### Crystals of four elements: band gaps

Using WC as implemented in Quantum ESPRESSO 7.5, the band gaps were computed for 9 crystals of four elements. The table summarizes these values. The atomic positions and cell shapes were optimized in advance with another method, HSE06. Unlike the other columns, the mean atomic mass is not calculated but is fixed by the chemical formula.

```
crystal              band gap (eV)  mean atomic mass (u)
SrSc2HfO6 (P4/mmm)             1.7                  45.2
MgPb2SeS2 (I4/mmm)             0.9                  97.0
LaBiTeO2 (I4mm)                0.8                 101.5
Ba2TaAlO6 (Fm-3m)              3.7                  57.9
ZnInPTe (R3m)                  0.3                  84.7
LaAlAu2O4 (C2/m)               1.3                  78.0
Ba2LaTaO6 (R-3)                3.7                  69.1
CsRbPb2Br6 (P4/mmm)            1.6                 111.2
Ag2HgSiTe4 (I-42m)             0.0                 119.4
```

- A higher mean atomic mass usually goes together with a smaller band gap in this table.
- Not every pair follows this rule. With 111.2 u against 84.7 u, CsRbPb2Br6 has a higher mean atomic mass than ZnInPTe, but its band gap is larger: 1.6 eV compared with 0.3 eV.
- The 3 crystals that contain tellurium have a mean band gap of 0.4 eV, compared with 2.1 eV for the others.